The table lists the Young's modulus and formation energy of 10 crystals that contain chlorine, which I calculated with PET-MAD-S 1.6 in UPET 0.3.1.

| crystal | structure | Young's modulus (GPa) | formation energy (eV/atom) |
|---|---|---|---|
| CsSrBrCl2 | P4/mmm | 27.1 | −2.5554 |
| Cs3Rb2Cl5 | P4/mmm | 25.9 | −2.2429 |
| RbKTiCl6 | F-43m | 19.7 | −2.1128 |
| Y2PICl2 | Pmmm | 74.5 | −1.8472 |
| Rb4HCl3 | P4/mmm | 23.0 | −1.7304 |
| In2H2ClF3 | Fmmm | 76.4 | −1.4778 |
| Cs2AuPCl6 | P4/mmm | 37.9 | −1.2230 |
| KPb2PCl2 | P-6m2 | 37.0 | −1.0898 |
| LiTaNCl | P-6m2 | 96.9 | −0.9994 |
| Ta2Cl | C2/m | 135.5 | −0.2168 |

The highest Young's modulus I found is that of Ta2Cl (135.5 GPa). The lowest Young's modulus is that of RbKTiCl6 (19.7 GPa). The formation energy and the Young's modulus tend to go together: a higher formation energy mostly comes with a higher Young's modulus.

RbKTiCl6 and CsSrBrCl2 go against this. RbKTiCl6 has the higher formation energy of the two (−2.1128 eV/atom against −2.5554 eV/atom), but its Young's modulus of 19.7 GPa is lower than the 27.1 GPa of CsSrBrCl2. The mean Young's modulus is 22.9 GPa for the 3 crystals that contain rubidium and 69.3 GPa for the remaining ones.